### Computed ionisation energy and electron affinity across films that contain arsenic

Calculations with HSE06@PBE, carried out in GPAW, give the ionisation energy and electron affinity of the 15 films that contain arsenic listed below. Before these calculations, all structures were relaxed with r2SCAN.

| crystal | crystal structure | film | ionisation energy (eV) | electron affinity (eV) |
|---|---|---|---|---|
| AlGa3As3P(010) | Cm | 4.0 Å | 5.84 | 3.40 |
| Al2AsP(110) | Pmn2_1 | 6.8 Å | 6.02 | 3.51 |
| AlIn2Sb2As(010) | Imm2 | 13.2 Å | 4.82 | 3.86 |
| GaAlAs2(100) | Pmn2_1 | 8.0 Å | 5.56 | 3.81 |
| AlGaAsP(11-20) | P3m1 | 7.9 Å | 5.80 | 3.46 |
| AlAs(110) | zinc blende | 8.0 Å | 5.78 | 3.93 |
| Al4SbAs3(010) | Cm | 10.3 Å | 5.53 | 4.21 |
| Si3As3N(0001) | P6_3/m | 9.6 Å | 5.58 | 3.89 |
| CsAsF6(11-20) | R-3 | 11.1 Å | 11.03 | 2.86 |
| Al2GaAsP2(11-20) | P3m1 | 7.8 Å | 5.93 | 3.94 |
| RbAsF6(11-20) | R-3 | 11.4 Å | 11.24 | 3.16 |
| AlGa2As2P(010) | Cm | 7.9 Å | 5.64 | 3.81 |
| Tl3AsSe3(11-20) | R3m | 14.7 Å | 4.99 | 3.44 |
| Al4AsP3(010) | Cm | 5.9 Å | 5.95 | 4.86 |
| Cs4CdAsP(11-20) | R3m | 9.3 Å | 2.79 | 1.93 |

No clear relation between ionisation energy and electron affinity appears in this table.